The following table contains the effective hole mass, formation energy, elastic constant C33 and density of 6 crystals that contain sodium. All values are calculated, using PBE in Quantum ESPRESSO.

```
crystal            hole mass (mₑ)  formation energy (eV/atom)  C33 (GPa)  density (g/cm³)
CsNaCl2 (R-3m)               1.42                      -1.869         31              2.9
NaAu3Se2 (P-3m1)             0.40                      -0.297         16              7.6
Na4BrCl3 (I4/mmm)            1.80                      -1.789         45              2.4
NaLiNb2O4 (P-3m1)            0.68                      -2.298        247              5.6
NaLiTa2O4 (P-3m1)            0.68                      -2.269        250              9.1
Na2HCl (R-3m)                2.08                      -0.980         42              1.8
```

Crystals with a higher formation energy tend to have a lower elastic constant C33. The tendency does not hold for Na4BrCl3 and CsNaCl2. Although the formation energy of Na4BrCl3 is higher (-1.789 eV/atom, compared with -1.869 eV/atom), its elastic constant C33 of 45 GPa is higher than the 31 GPa of CsNaCl2. Of the crystals in the table, 3 contain chlorine. Their mean elastic constant C33 is 39 GPa, while that of the other crystals is 171 GPa. The densities obtained with PBE are likely to be slightly low, since this method usually overestimates volumes a little.